### Exercise: formation energy and density across crystals of space group Pmn2_1

Consider 12 crystals of space group Pmn2_1. For each of them, formation energy and density were calculated with PET-MAD-S 1.6, using UPET 0.3.1, and the results are collected in the table.

| crystal | formation energy (eV/atom) | density (g/cm³) |
|---|---|---|
| Ca6AsPN2 | -1.2728 | 2.95 |
| AlCuS2 | -0.8944 | 3.46 |
| GaInAsP | -0.4148 | 4.98 |
| Ga2InSbAsP | -0.3235 | 5.24 |
| Ge3Sn | 0.0432 | 5.39 |
| Ga2SbAs | -0.3227 | 5.43 |
| In2SbAs | -0.2931 | 5.62 |
| TiNbB2 | -0.9194 | 6.10 |
| TiPdSi2 | -0.5063 | 6.13 |
| ZrTiSn2 | -0.3538 | 7.18 |
| ZnAlPd4 | -0.6706 | 10.02 |
| PtIrGe2 | -0.4225 | 13.77 |

Within this table, formation energy and density show no clear relation. If only the 3 crystals that contain phosphorus are taken, the mean density is 4.39 g/cm³. Without them it is 7.01 g/cm³.